### On the lattice parameter b and formation energy of crystals of space group Ama2 that contain tungsten

Calculations with r2SCAN in VASP gave the lattice parameter b and formation energy of 8 crystals of space group Ama2 that contain tungsten, which are collected in the table below.

```
crystal,b (Å),formation energy (eV/atom)
TaW,7.3045,0.08
Ta2PtW,7.2633,-0.30
TaW3,7.2270,0.05
NbW3,7.2125,0.08
TaW2Mo,7.2117,0.11
TiW3,7.1369,0.07
W3Mo,7.1362,0.10
WMo,7.1273,0.12
```

On the whole, where the formation energy was higher, the lattice parameter b was smaller. One exception was TaW, whose formation energy of 0.08 eV/atom was higher than the 0.05 eV/atom of TaW3, while its lattice parameter b, 7.3045 Å, was larger than that of TaW3, 7.2270 Å. No crystal in the table exceeded WMo in formation energy (0.12 eV/atom), and none fell below Ta2PtW (−0.30 eV/atom).